**Comparing outward shift of the neighbours and maximum shift of a host atom across point defects in crystals that contain cadmium**

Below are 9 point defects in crystals that contain cadmium. Their outward shift of the neighbours and maximum shift of a host atom come from calculations with PET-OMAD-S, run in UPET 0.3.1.

\begin{tabular}{lrrrr}
\hline
crystal & crystal structure & defect & mean outward shift of neighbours (Å) & max. shift of a host atom (Å) \\
\hline
Cd2PdPt & C2/m & Cd-on-Pt antisite, cell of 36 atoms & 0.028 & 0.082 \\
Cd4SeS3 & P3m1 & Se-on-S antisite (site 2 of 3), cell of 32 atoms & 0.079 & 0.103 \\
Ti2Cd & I4/mmm & Cd vacancy, cell of 26 atoms & -0.027 & 0.110 \\
ScCd3 & P6\_3/mmc & Cd-on-Sc antisite, cell of 24 atoms & 0.000 & 0.112 \\
Cd2Rh & P4/mmm & Rh-on-Cd antisite, −0.8\% biaxial strain in the (001) plane, cell of 24 atoms & -0.123 & 0.310 \\
CdHgTeSe & R3m & Hg-on-Se antisite, cell of 28 atoms & 0.281 & 0.341 \\
Mg4ZnCdAs4 & P1 & Cd-on-As antisite (next to 1 Cd, 4 Mg and 2 Zn), cell of 30 atoms & 0.073 & 0.369 \\
CdHgSeS & R3m & Hg-on-S antisite, cell of 28 atoms & 0.343 & 0.389 \\
CdTe & wurtzite & Te vacancy, cell of 35 atoms & -0.404 & 1.296 \\
\hline
\end{tabular}

The outward shift of the neighbours and the maximum shift of a host atom show no clear relation in this table.